The table holds the maximum shift of a host atom, defect formation energy and density of states near the Fermi level of 10 point defects in crystals that contain selenium. All values are my own calculations with PBE+D3(BJ), run in GPAW.

```
crystal,crystal structure,defect,max. shift of a host atom (Å),defect formation energy (eV),DOS within 0.4 eV of the Fermi level (states/eV per atom)
VMoSe2S2,P3m1,"Se vacancy (next to 3 V), cell of 23 atoms",0.531,1.78,0.3
TaWSe4,P-6m2,"Ta vacancy, cell of 23 atoms",0.088,4.00,0.3
NbMoSe2S2,P-6m2,"Se-on-S antisite, cell of 24 atoms",0.028,0.38,0.4
NbWSe2S2,P3m1,"S vacancy (next to 3 W), cell of 23 atoms",0.043,3.93,0.4
TiSe2,CdI2 type,"Se vacancy, −3.6% biaxial strain in the (0001) plane, cell of 26 atoms",0.212,0.87,0.4
TiPtSe4,P-3m1,"Pt vacancy, cell of 23 atoms",0.517,3.12,0.4
TaSeS,P6_3mc,"H interstitial, cell of 25 atoms",0.133,0.43,0.5
Ta3NbSe8,P-6m2,"Ta vacancy (site 2 of 2), cell of 35 atoms",0.087,4.33,0.6
TaNbSe3S,P3m1,"Ta vacancy, cell of 23 atoms",0.084,4.05,0.6
Nb2TeSe3,P3m1,"Te-on-Se antisite (site 2 of 3), +1% biaxial strain in the (0001) plane, cell of 24 atoms",0.124,0.57,0.7
```

Of all entries, the Ta vacancy in Ta3NbSe8 comes out with the highest defect formation energy (4.33 eV), while the Se-on-S antisite in NbMoSe2S2 has the lowest (0.38 eV). I see no clear relation between the defect formation energy and the maximum shift of a host atom in this table.